Using tblite 0.8.0 with GFN1-xTB, we computed the distance to the site's neighbours and change in volume per atom of 13 point defects in crystals that contain gallium, and the table reports the results.

```
crystal      crystal structure                                                                 defect  mean distance to neighbours (Å)  change in volume (%)
Al3GaAs2P2                  Pm                                             Pb-doped, cell of 32 atoms                            2.744                 2.623
Ga5As4P                    R3m                                             Hg-doped, cell of 30 atoms                            2.684                 1.378
Al5GaAs3P3                  Cm                                             Sb-doped, cell of 24 atoms                            2.605                 1.229
GaInP2                     R3m     Pb-doped, −1% biaxial strain in the (0001) plane, cell of 32 atoms                            2.635                 1.055
Al4GaP5                   Imm2                                             Ge-doped, cell of 30 atoms                            2.516                 1.046
GaAlP2                   P-4m2                                             In-doped, cell of 32 atoms                            2.621                 1.038
Al2Ga2As3P                 R3m                                             Ge-doped, cell of 32 atoms                            2.587                 0.849
GaP                   wurtzite  Sn-doped, +0.75% biaxial strain in the (0001) plane, cell of 36 atoms                            2.595                 0.714
Al2Ga2SbAs3              P-4m2                                             Se-doped, cell of 32 atoms                            2.452                 0.680
AlGa2As3                 I-4m2                                             Mg-doped, cell of 30 atoms                            2.527                 0.471
Al3Ga4As7                   C2                                             Zn-doped, cell of 28 atoms                            2.553                 0.188
Ga6BiAs5                    Cm                                             Si-doped, cell of 36 atoms                            2.390                 0.040
Al2GaIn4P7                 R3m                                                               8.33% Zn                            2.527                 0.010
```

In general, the change in volume per atom is larger where the distance to the site's neighbours is larger, with some exceptions. Sn-doped GaP runs against this trend. Its distance to the site's neighbours is larger than that of Ge-doped Al4GaP5 (2.595 Å against 2.516 Å), yet its change in volume per atom is smaller (0.714 % against 1.046 %). The largest change in volume per atom in the table belongs to Pb-doped Al3GaAs2P2 (2.623 %), and the smallest to Al2GaIn4P7 with 8.33% Zn (0.010 %).